Zinc-doped crystals: substitution energy and distance to the site's neighbours

Here are 9 zinc-doped crystals with their substitution energy and distance to the site's neighbours, all calculated with PBEsol in the unnamed code.

| crystal | crystal structure | defect | substitution energy (eV) | mean distance to neighbours (Å) |
|---|---|---|---|---|
| Ni7Cu | Fm-3m | Zn-doped, cell of 32 atoms | -0.43 | 2.4835 |
| Ti3AlC | Pm-3m | Zn-doped, cell of 40 atoms | 0.44 | 2.9165 |
| Ac4LiHgGe2 | R-3m | Zn-doped, cell of 32 atoms | 0.48 | 3.2604 |
| LaHg | P4/mmm | Zn-doped, +3% biaxial strain in the (001) plane, cell of 32 atoms | 0.63 | 3.5265 |
| GaInSe2 | – | Zn-doped, sheet, cell of 32 atoms | 0.71 | 2.4813 |
| FeCoB | Fmmm | Zn-doped, cell of 36 atoms | 1.02 | 2.4825 |
| Ba2In2O5 | Ima2 | Zn-doped, cell of 36 atoms | 2.00 | 2.1642 |
| TaC | rock salt | Zn-doped, cell of 54 atoms | 3.78 | 2.2367 |
| Si3N4 | P31c | Zn-doped, cell of 28 atoms | 6.45 | 1.9141 |

Crystals with a higher substitution energy mostly have a smaller distance to the site's neighbours, though not without exception. Zn-doped LaHg and Zn-doped Ni7Cu go against this: Zn-doped LaHg has the higher substitution energy (0.63 eV against -0.43 eV), yet its distance to the site's neighbours is larger, 3.5265 Å against 2.4835 Å. The distance to the site's neighbours ranges from 1.9141 Å for Zn-doped Si3N4 up to 3.5265 Å for Zn-doped LaHg. The defect energies are for neutral defects, with atoms exchanged with the pure elements.